This table gives calculated values of the maximum atomic spin moment and density of states near the Fermi level for 9 crystals of space group P4/mmm. The calculations were carried out with PBE in GPAW 26.7.0. While the other quantities were calculated, the mean atomic mass is obtained simply from the formula.

| crystal | max. spin moment of an atom (μB) | mean atomic mass (u) | DOS within 0.2 eV of the Fermi level (states/eV per atom) |
|---|---|---|---|
| MnFeNi2 | 3.26 | 57.04 | 0.78 |
| Sr2VSbO6 | 1.73 | 44.39 | 0.22 |
| Fe4Co3Ni | 2.78 | 57.36 | 1.03 |
| HfMoSe4 | 1.71 | 98.39 | 0.44 |
| MnFePt6 | 3.73 | 160.16 | 0.82 |
| MnFeCo2 | 2.93 | 57.16 | 0.58 |
| MnAl2Ni | 2.14 | 41.90 | 0.46 |
| MnFeNi6 | 3.24 | 57.87 | 0.72 |
| MnFePd6 | 3.80 | 93.66 | 0.73 |

The values of maximum atomic spin moment span the interval between HfMoSe4, at 1.71 μB, and MnFePd6, at 3.80 μB. Crystals with a larger maximum atomic spin moment tend to have a higher density of states near the Fermi level as well, although the relation is not strict. The comparison of MnFePd6 with Fe4Co3Ni runs against this pattern. Although MnFePd6 has a larger maximum atomic spin moment (3.80 μB versus 2.78 μB), its density of states near the Fermi level of 0.73 states/eV per atom is lower than that of Fe4Co3Ni (1.03 states/eV per atom). Of the crystals listed, 6 contain iron. Their mean maximum atomic spin moment is 3.29 μB, while the mean for all others is 1.86 μB.